**Crystals of space group P31m that contain antimony compared by formation energy, lattice parameter a and density**

For 7 crystals of space group P31m that contain antimony, the formation energy, lattice parameter a and density were calculated with PBEsol, using VASP, and the results are collected in the following table. It should be kept in mind that the mean atomic mass is determined by the formula, not by the calculations.

| crystal | formation energy (eV/atom) | mean atomic mass (u) | a (Å) | density (g/cm³) |
|---|---|---|---|---|
| TiOsSb | −0.21 | 119.95 | 6.556 | 11.2 |
| In6Sb2As3P | −0.13 | 99.02 | 7.571 | 5.5 |
| Ga5SbAs6 | −0.14 | 76.66 | 7.139 | 5.3 |
| Sr3Al6In2CdSb3 | −0.18 | 75.47 | 7.746 | 4.5 |
| Sr3Al6InCd2Sb3 | −0.16 | 75.31 | 7.657 | 4.6 |
| GaSb5As2N4 | 0.35 | 73.70 | 5.843 | 6.2 |
| Ga3B2SbAs3N3 | 0.01 | 51.61 | 6.034 | 5.8 |

A higher density is, for the most part, accompanied by a smaller lattice parameter a. One departure concerns TiOsSb and GaSb5As2N4. With a density of 11.2 g/cm³, TiOsSb exceeds GaSb5As2N4 (6.2 g/cm³), while its lattice parameter a, at 6.556 Å, is larger than that of GaSb5As2N4, at 5.843 Å.